**A table of films that contain aluminium: ionisation energy, electron affinity and band gap**

What follows is a set of 10 films that contain aluminium, with the ionisation energy, electron affinity and band gap of each worked out by calculation with WC in GPAW. Each structure had first been relaxed with PBEsol, a separate method from that used for the calculations themselves.

| crystal | crystal structure | film | ionisation energy (eV) | electron affinity (eV) | band gap (eV) |
|---|---|---|---|---|---|
| Al2GaP3(010) | Imm2 | 5.8 Å | 5.545 | 5.06 | 0.5 |
| AlGaInP3(11-20) | P3m1 | 5.9 Å | 5.440 | 4.91 | 0.5 |
| InAlN2(100) | Pmn2_1 | 9.9 Å | 5.575 | 4.24 | 1.3 |
| AlP(11-20) | wurtzite | 11.6 Å | 5.782 | 4.04 | 1.7 |
| AlGaPN(010) | Cm | 5.2 Å | 5.225 | 3.95 | 1.3 |
| Al2Ga3AsP4(010) | Cm | 3.9 Å | 5.692 | 3.81 | 1.9 |
| Al2GaIn2P5(010) | Cm | 4.0 Å | 5.631 | 3.65 | 2.0 |
| ScAlInN3(010) | Imm2 | 6.7 Å | 4.458 | 2.94 | 1.5 |
| AlBN2(11-20) | P3m1 | 5.7 Å | 5.122 | 2.75 | 2.4 |
| ScAlN2(11-20) | P3m1 | 6.7 Å | 4.418 | 2.12 | 2.3 |

Where the electron affinity is larger, the band gap is usually smaller. The comparison of Al2Ga3AsP4(010) with ScAlInN3(010) goes against the trend. With 3.81 eV to 2.94 eV, Al2Ga3AsP4(010) has the larger electron affinity, but with 1.9 eV to 1.5 eV, its band gap is the larger of the two. For electron affinity, Al2GaP3(010) sits at the upper end of the table with 5.06 eV and ScAlN2(11-20) at the lower end with 2.12 eV.